The values in the table are not measured but calculated: density of states near the Fermi level and net spin moment per atom for 16 crystals of space group P-62m, obtained with PBE in VASP 6.6.1.

```json
[
  {"crystal": "Ta2MoN3", "DOS within 0.2 eV of the Fermi level (states/eV per atom)": 0.6, "net moment per atom (μB)": 0.060},
  {"crystal": "FeReAs", "DOS within 0.2 eV of the Fermi level (states/eV per atom)": 0.7, "net moment per atom (μB)": 0.097},
  {"crystal": "PdRuSi", "DOS within 0.2 eV of the Fermi level (states/eV per atom)": 0.9, "net moment per atom (μB)": 0.114},
  {"crystal": "NbMnSi", "DOS within 0.2 eV of the Fermi level (states/eV per atom)": 0.7, "net moment per atom (μB)": 0.227},
  {"crystal": "CoPdGe", "DOS within 0.2 eV of the Fermi level (states/eV per atom)": 1.0, "net moment per atom (μB)": 0.268},
  {"crystal": "CoWGe", "DOS within 0.2 eV of the Fermi level (states/eV per atom)": 1.0, "net moment per atom (μB)": 0.332},
  {"crystal": "VPtSi", "DOS within 0.2 eV of the Fermi level (states/eV per atom)": 0.6, "net moment per atom (μB)": 0.376},
  {"crystal": "ZrFeP", "DOS within 0.2 eV of the Fermi level (states/eV per atom)": 0.5, "net moment per atom (μB)": 0.388},
  {"crystal": "VPdSi", "DOS within 0.2 eV of the Fermi level (states/eV per atom)": 0.7, "net moment per atom (μB)": 0.406},
  {"crystal": "Co6Si2Ge", "DOS within 0.2 eV of the Fermi level (states/eV per atom)": 0.9, "net moment per atom (μB)": 0.584},
  {"crystal": "ScFeGe", "DOS within 0.2 eV of the Fermi level (states/eV per atom)": 1.0, "net moment per atom (μB)": 0.596},
  {"crystal": "FePtP", "DOS within 0.2 eV of the Fermi level (states/eV per atom)": 0.9, "net moment per atom (μB)": 0.792},
  {"crystal": "MnPtP", "DOS within 0.2 eV of the Fermi level (states/eV per atom)": 0.7, "net moment per atom (μB)": 1.051},
  {"crystal": "MnPdGe", "DOS within 0.2 eV of the Fermi level (states/eV per atom)": 0.3, "net moment per atom (μB)": 1.120},
  {"crystal": "MnAgP", "DOS within 0.2 eV of the Fermi level (states/eV per atom)": 0.8, "net moment per atom (μB)": 1.410},
  {"crystal": "Mn2Sb", "DOS within 0.2 eV of the Fermi level (states/eV per atom)": 1.0, "net moment per atom (μB)": 1.792}
]
```

Knowing the net spin moment per atom of a crystal here tells us little about its density of states near the Fermi level. The largest net spin moment per atom in the table is that of Mn2Sb, at 1.792 μB. At the other end stands Ta2MoN3, with 0.060 μB. If we separate the 5 crystals that contain manganese from the rest, the mean net spin moment per atom is 1.120 μB for the first group and 0.365 μB for the second.